**Calculated minimum direct gaps of crystals of space group Pmm2**

My calculations with MS2 in GPAW 26.7.0 gave the minimum direct gaps of the 9 crystals of space group Pmm2 shown in the table. All structures were taken from an earlier relaxation with PBE. The mean atomic mass in the table is not a result of my calculations. It follows directly from the formula of each crystal.

```json
[
  {"crystal": "WMoO6", "mean atomic mass (u)": 47, "minimum direct gap (eV)": 0.8},
  {"crystal": "AlIn3SbAs3", "mean atomic mass (u)": 90, "minimum direct gap (eV)": 0.2},
  {"crystal": "Al3InAs2P2", "mean atomic mass (u)": 51, "minimum direct gap (eV)": 1.7},
  {"crystal": "Al3BAs2P2", "mean atomic mass (u)": 38, "minimum direct gap (eV)": 1.2},
  {"crystal": "ZnCdSeS", "mean atomic mass (u)": 72, "minimum direct gap (eV)": 1.2},
  {"crystal": "GaCuSeS", "mean atomic mass (u)": 61, "minimum direct gap (eV)": 0.2},
  {"crystal": "AlIn3SbP3", "mean atomic mass (u)": 73, "minimum direct gap (eV)": 0.8},
  {"crystal": "Al3GaAs2P2", "mean atomic mass (u)": 45, "minimum direct gap (eV)": 1.8},
  {"crystal": "GaInAsP", "mean atomic mass (u)": 73, "minimum direct gap (eV)": 0.5}
]
```

A similar mean atomic mass does not mean a similar minimum direct gap here. ZnCdSeS and GaInAsP have mean atomic masses of 72 u and 73 u, but minimum direct gaps of 1.2 eV and 0.5 eV. In general I found that a higher mean atomic mass goes together with a smaller minimum direct gap, but not in every case.

I noticed at least one case that does not fit. With 73 u, the mean atomic mass of AlIn3SbP3 is higher than the 61 u of GaCuSeS, but the minimum direct gap of AlIn3SbP3 is larger, at 0.8 eV against 0.2 eV. I split the table into the 5 crystals that contain phosphorus and the rest. The first group has a mean minimum direct gap of 1.2 eV, the second one of 0.6 eV.